Calculated density of states near the Fermi level and pair interaction energy of point defects in crystals that contain aluminium

Here we present density of states near the Fermi level and pair interaction energy for 7 point defects in crystals that contain aluminium, all calculated with r2SCAN in VASP.

\begin{tabular}{lrrrr}
\hline
crystal & crystal structure & defect & DOS within 0.4 eV of the Fermi level (states/eV per atom) & pair interaction energy, negative for attraction (eV) \\
\hline
Mn3Al10 & P6\_3/mmc & middle pair of Ga dopants, cell of 26 atoms & 0.4 & 0.00 \\
AlPd & CsCl type & middle pair of Ga dopants, cell of 32 atoms & 0.3 & 0.00 \\
TiAl & P4/mmm & middle pair of Ge dopants, cell of 32 atoms & 0.7 & 0.05 \\
TiAl2 & I4\_1/amd & far pair of Ge dopants, cell of 24 atoms & 0.5 & 0.10 \\
NbAl6W & I4/mmm & far pair of Zn dopants, cell of 32 atoms & 0.2 & 0.19 \\
AlRh & CsCl type & close pair of Co dopants, cell of 32 atoms & 0.3 & -0.04 \\
Al3Pd2 & P-3m1 & far pair of Au dopants, cell of 30 atoms & 0.2 & 0.06 \\
\hline
\end{tabular}

The pair interaction energy does not follow the density of states near the Fermi level in any obvious way here.